**Crystals of the CsCl type: lattice parameter a, Young's modulus, Poisson's ratio and elastic constant C44**

The table lists the lattice parameter a, Young's modulus, Poisson's ratio and elastic constant C44 of 10 crystals of the CsCl type. All values were calculated with MACE-MPA-0 in MACE 0.3.16.

| crystal | a (Å) | Young's modulus (GPa) | Poisson's ratio | C44 (GPa) |
|---|---|---|---|---|
| ScAl | 3.39 | 134.4 | 0.2368 | 85 |
| GdMg | 3.82 | 60.8 | 0.2480 | 41 |
| BeNi | 2.62 | 226.2 | 0.2760 | 112 |
| FeCo | 2.86 | 285.1 | 0.2761 | 146 |
| LuAg | 3.57 | 97.5 | 0.2852 | 44 |
| YCu | 3.49 | 89.1 | 0.2908 | 40 |
| FeRu | 2.96 | 245.4 | 0.3061 | 173 |
| MnNi | 2.93 | 177.0 | 0.3148 | 122 |
| LiAg | 3.18 | 40.8 | 0.3283 | 32 |
| TiAg | 3.29 | 74.6 | 0.3778 | 67 |

Among these crystals, the lattice parameter a is largest for GdMg (3.82 Å). It is smallest for BeNi (2.62 Å). The table shows a tendency. The Young's modulus mostly falls as the lattice parameter a grows. LuAg and LiAg form an exception. LuAg has the larger lattice parameter a of the two, with 3.57 Å against 3.18 Å. Its Young's modulus, however, is higher, with 97.5 GPa against 40.8 GPa.